Crystals that contain niobium compared by band gap and electronic permittivity

This table gives calculated band gap and electronic permittivity of 8 crystals that contain niobium. The calculations were done with AM05 in VASP. Structure relaxation had been done beforehand with r2SCAN. The mean atomic masses were not computed but derived from the formulas.

| crystal | band gap (eV) | mean atomic mass (u) | electronic relative permittivity |
|---|---|---|---|
| LiNbO2 (P6_3/mmc) | 1.62 | 33 | 8.515 |
| NbBiO4 (P2/c) | 2.21 | 61 | 6.919 |
| TaNbBi2O8 (P2) | 2.34 | 68 | 6.598 |
| RbKNb2O6 (R3m) | 2.45 | 41 | 5.311 |
| KLiNb2O6 (R3m) | 2.54 | 33 | 5.164 |
| CsKNb2O6 (R3m) | 2.79 | 45 | 5.013 |
| TaNbGa2O8 (P2) | 3.19 | 45 | 5.289 |
| Sc2TaNbO8 (P2) | 3.64 | 41 | 5.323 |

LiNbO2 has the highest electronic permittivity in the table (8.515), and CsKNb2O6 has the lowest electronic permittivity (5.013). Band gap and electronic permittivity mostly change in opposite directions, with larger band gaps going along with lower electronic permittivities. The trend does not always hold. Sc2TaNbO8 has a larger band gap than KLiNb2O6 (3.64 eV against 2.54 eV), yet its electronic permittivity is higher: 5.323 compared with 5.164. A mean electronic permittivity of 5.163 holds for the 3 crystals that contain potassium. The rest average 6.529.